# Summary of effective electron mass and band gap for crystals of space group R-3m that contain nitrogen

Calculated values of effective electron mass and band gap are given below for 10 crystals of space group R-3m that contain nitrogen. All calculations used r2SCAN and were run in VASP 6.6.1. The crystal structures were relaxed beforehand with PBE.

<table>
<tr><th>crystal</th><th>electron mass (mₑ)</th><th>band gap (eV)</th></tr>
<tr><td>Sc4AlN5</td><td>0.3</td><td>0.539</td></tr>
<tr><td>Sc8AlGaN10</td><td>0.3</td><td>0.636</td></tr>
<tr><td>Sc5In2N7</td><td>0.5</td><td>1.160</td></tr>
<tr><td>Y2ScInN4</td><td>0.4</td><td>1.240</td></tr>
<tr><td>TiSi5N8</td><td>0.7</td><td>1.349</td></tr>
<tr><td>Hf5SiN8</td><td>0.4</td><td>1.513</td></tr>
<tr><td>YInN2</td><td>0.2</td><td>1.940</td></tr>
<tr><td>YGaN2</td><td>0.4</td><td>2.060</td></tr>
<tr><td>ZrSi5N8</td><td>0.5</td><td>2.111</td></tr>
<tr><td>SiGe5N8</td><td>0.4</td><td>2.554</td></tr>
</table>

The band gap ranges from 0.539 eV for Sc4AlN5 to 2.554 eV for SiGe5N8. The effective electron mass and the band gap do not appear to be related in any consistent way here.